### Density of states near the Fermi level and work function across single layers

The table lists the density of states near the Fermi level and work function of 19 single layers, calculated with LDA in CP2K. Structures come from an earlier relaxation with PBE+D3(BJ).

```
crystal    DOS within 0.2 eV of the Fermi level (states/eV per atom)  work function (eV)
Ti5AlI2                                                        1.020                 3.9
VBrO                                                           0.833                 5.2
V2CO2                                                          0.788                 5.8
TiBr3                                                          0.752                 5.3
CoO2                                                           0.702                 8.0
VS2                                                            0.635                 6.1
NiPS3                                                          0.614                 5.3
TiClO                                                          0.520                 5.5
FeS                                                            0.517                 4.8
VSnSe4                                                         0.496                 5.6
TiTe2                                                          0.490                 5.0
VSnSeS3                                                        0.473                 5.8
VSn2S6                                                         0.435                 6.2
ZrTe2                                                          0.335                 5.1
VSn2Se3S3                                                      0.319                 5.7
YCI                                                            0.268                 4.7
MoTe2                                                          0.262                 4.7
ZrSnSe4                                                        0.230                 6.0
TiSnSe3S                                                       0.201                 5.9
```

No clear trend connects density of states near the Fermi level with work function in this table. The 4 crystals that contain oxygen have a mean work function of 6.1 eV, the others one of 5.3 eV.